Below are 13 films that contain antimony. Their mean nearest-neighbour distance and density of states near the Fermi level come from PBE calculations run in Quantum ESPRESSO.

| crystal | crystal structure | film | mean nearest-neighbour distance (Å) | DOS within 0.2 eV of the Fermi level (states/eV per atom) |
|---|---|---|---|---|
| PdPtBiSb(11-20) | P3m1 | 8.5 Å | 2.6973 | 0.37 |
| CuAgSb(100) | – | 8 Å, Ag at the surface | 2.6705 | 0.40 |
| CoSbS(100) | Pmn2_1 | 9.1 Å | 2.2659 | 0.71 |
| Mn3SbP2(001) | – | 9 Å, Sb at the surface | 2.3478 | 0.68 |
| PdPtSbI(11-20) | P3m1 | 8.5 Å | 2.6987 | 0.44 |
| Cu4SnSb(001) | – | 12 Å, Sn at the surface | 2.6145 | 0.36 |
| MnCoSb(110) | half-Heusler | 10.3 Å | 2.4662 | 0.79 |
| InSb(010) | Pmmn | 9.1 Å | 3.0448 | 0.71 |
| CaZrSb2(11-20) | R-3m | 6.3 Å | 2.9413 | 0.90 |
| PtSb2(001) | Pa-3 | 9.8 Å | 2.6515 | 0.37 |
| InNi2Sb(100) | Pmn2_1 | 3.8 Å | 2.4403 | 1.02 |
| FeSb(11-20) | NiAs type | 8.0 Å | 2.5636 | 1.34 |
| Cu2Sb(001) | – | 12 Å, Sb at the surface | 2.6154 | 0.40 |

The density of states near the Fermi level ranges from 0.36 states/eV per atom for Cu4SnSb(001) up to 1.34 states/eV per atom for FeSb(11-20). In this table the mean nearest-neighbour distance and the density of states near the Fermi level show no clear relation. Taking only the 3 crystals that contain copper, the mean density of states near the Fermi level comes to 0.39 states/eV per atom, against 0.73 states/eV per atom for the remaining ones.